Net spin moment per atom, degree of spin polarisation near the Fermi level and density of states near the Fermi level of crystals that contain ruthenium

Each row of the table is one of 11 crystals that contain ruthenium, and the columns give the net spin moment per atom, degree of spin polarisation near the Fermi level and density of states near the Fermi level. These values were obtained by calculation with r2SCAN in VASP 6.6.1. The geometry of each crystal comes from an earlier relaxation with PBE, a separate method.

| crystal | structure | net moment per atom (μB) | degree of spin polarisation (%) | DOS within 0.2 eV of the Fermi level (states/eV per atom) |
|---|---|---|---|---|
| LuRu5 | P6/mmm | 0.80 | 1 | 0.97 |
| Co2NiRu3 | P-3m1 | 0.97 | 26 | 1.08 |
| Al2CoPtRu2 | P4mm | 0.60 | 16 | 0.52 |
| CoNiRu2 | P3m1 | 0.64 | 23 | 0.99 |
| NbRuO4 | Cmmm | 0.21 | 69 | 0.36 |
| CoNi2Ru | Cc | 1.01 | 41 | 1.06 |
| Al2FeRuO6 | C2/m | 0.45 | 2 | 0.46 |
| AlCoRuSn | P4mm | 0.14 | 22 | 0.29 |
| BaSrRuPbO6 | I-4 | 0.25 | 5 | 0.19 |
| RuSnPb2O6 | I4/m | 0.20 | 96 | 0.26 |
| Au4Ru | R-3m | 0.31 | 23 | 0.49 |

Of all the crystals listed, CoNi2Ru has the largest net spin moment per atom and AlCoRuSn the smallest net spin moment per atom, with 1.01 μB and 0.14 μB. There is a tendency here, though not a strict law. A higher density of states near the Fermi level generally goes with a larger net spin moment per atom. The trend breaks for AlCoRuSn and BaSrRuPbO6: AlCoRuSn has a higher density of states near the Fermi level (0.29 states/eV per atom, against 0.19 states/eV per atom for BaSrRuPbO6), but the net spin moment per atom of AlCoRuSn is smaller, at 0.14 μB against 0.25 μB. The 3 crystals that contain nickel have a mean net spin moment per atom of 0.87 μB. For the others the mean is 0.37 μB.